# Table of minimum direct gap, minimum optical phonon frequency and refractive index for crystals of four elements

In the table I have put together the minimum direct gap, minimum optical phonon frequency and refractive index of 12 crystals of four elements. I calculated every value myself in VASP at the PBEsol level.

\begin{tabular}{lrrr}
\hline
crystal & minimum direct gap (eV) & min. optical phonon at Γ (cm⁻¹) & long-wavelength refractive index \\
\hline
ZnBeTeSe (Pmm2) & 1.406 & 81.19 & 2.75 \\
CsHgAs3O6 (R3) & 1.813 & 45.76 & 2.13 \\
Mg2ZnCdS4 (Pm) & 2.000 & 52.42 & 2.24 \\
Li2CuPS4 (I-4) & 2.100 & 81.51 & 2.41 \\
Sr2CaMoO6 (I4/m) & 2.407 & -84.62 & 2.19 \\
Ba2TaBiO6 (C2/m) & 2.436 & 63.05 & 2.39 \\
ZrHf2GeO8 (P2/m) & 2.575 & 85.75 & 2.20 \\
Cs2NaBiBr6 (Fm-3m) & 3.203 & -25.71 & 1.89 \\
Sr2ZrHfO6 (Fm-3m) & 3.463 & -177.26 & 2.13 \\
Ba2YSbO6 (Fm-3m) & 3.904 & -64.99 & 2.07 \\
NaLiAl2O4 (C222\_1) & 4.055 & 90.51 & 1.64 \\
LiGeBO4 (I-4) & 4.974 & 230.92 & 1.75 \\
\hline
\end{tabular}

The refractive index ranges from 1.64 for NaLiAl2O4 to 2.75 for ZnBeTeSe. The refractive index and the minimum direct gap mostly move in opposite directions: when the refractive index is higher, the minimum direct gap is usually smaller. An example that breaks the pattern is Ba2TaBiO6 compared with CsHgAs3O6. Its refractive index (2.39) is higher than that of CsHgAs3O6 (2.13), and still its minimum direct gap (2.436 eV) is larger than the 1.813 eV of CsHgAs3O6. Averaged over the 3 crystals that contain lithium, the refractive index is 1.93. For the remaining crystals the average is 2.22.

Some frequencies in the table are negative. These are imaginary frequencies, and they show that the structure is not stable as it is.